**Calculated mean nearest-neighbour distance and surface energy across films with (100) faces**

Here we have 19 films with (100) faces. Their mean nearest-neighbour distance and surface energy were computed with SevenNet-l3i5+D3(BJ), using SevenNet.

| crystal | crystal structure | film | mean nearest-neighbour distance (Å) | surface energy (J/m²) |
|---|---|---|---|---|
| Al2O3(100) | Pbcn | 3.5 Å | 1.8259 | 1.802 |
| HfO2(100) | Pca2_1 | 10.5 Å | 2.0053 | 1.561 |
| SiO2(100) | rutile | 8.4 Å | 1.7383 | 1.532 |
| GeSnO4(100) | P-42_1m | 9.3 Å | 1.9131 | 1.208 |
| MgGeO3(100) | C2/m | 21.3 Å | 1.8731 | 1.023 |
| Bi2SeO2(100) | I4/mmm | 5.8 Å | 2.4060 | 1.021 |
| BaScIO2(100) | Cmcm | 12.1 Å | 2.3934 | 1.011 |
| LaCuSeO(100) | P4/nmm | 4.0 Å | 2.3577 | 0.871 |
| LaTaSiGeO8(100) | I-4m2 | 6.9 Å | 1.7870 | 0.848 |
| NaZnP(100) | P4/nmm | 6.0 Å | 2.5658 | 0.734 |
| BaLiTeF(100) | P4/nmm | 6.7 Å | 2.5965 | 0.705 |
| GaInAsP(100) | Pmn2_1 | 4.1 Å | 2.4061 | 0.699 |
| MgZnF4(100) | Cmmm | 10.1 Å | 1.9914 | 0.677 |
| Ga2O3(100) | C2/m | 6.0 Å | 1.8815 | 0.677 |
| GeO2(100) | P4_12_12 | 10.0 Å | 1.7602 | 0.627 |
| Zn5TeSe2S2(100) | I-4m2 | 4.0 Å | 2.3458 | 0.486 |
| Ca2As(100) | I4/mmm | 4.6 Å | 2.9201 | 0.415 |
| CdSiO3(100) | C2/m | 6.7 Å | 1.7640 | 0.341 |
| RbAuO2(100) | Cmcm | 11.8 Å | 2.2208 | 0.319 |

The largest mean nearest-neighbour distance in the table belongs to Ca2As(100) (2.9201 Å), the smallest to SiO2(100) (1.7383 Å). In this table, the mean nearest-neighbour distance and the surface energy show no clear relation to each other.